The table lists the density and volume per atom of 6 crystals that contain antimony. All values were calculated with HSE06 in the unnamed code.

\begin{tabular}{lrr}
\hline
crystal & density (g/cm³) & volume per atom (Å³) \\
\hline
Mg3Sb2 (P-3m1) & 3.989 & 26.3 \\
YSb (rock salt) & 5.907 & 29.6 \\
In2BiSb (P-4m2) & 6.307 & 36.9 \\
InSb (zinc blende) & 5.569 & 35.3 \\
Ga4Sb3N (Pm) & 5.765 & 23.7 \\
Al4SbP3 (P-4m2) & 2.972 & 22.5 \\
\hline
\end{tabular}

Crystals with a larger volume per atom mostly have a higher density as well. Compare Mg3Sb2 with Ga4Sb3N. Mg3Sb2 has the larger volume per atom of the two, 26.3 Å³ against 23.7 Å³. Its density is still lower, 3.989 g/cm³ against 5.765 g/cm³. This pair is an exception.

To obtain the density, the mean atomic mass in u is divided by the volume per atom in Å³. Multiplying by 1.6605 gives g/cm³. Sorted by volume per atom, the table starts with Al4SbP3 at 22.5 Å³. It ends with In2BiSb at 36.9 Å³.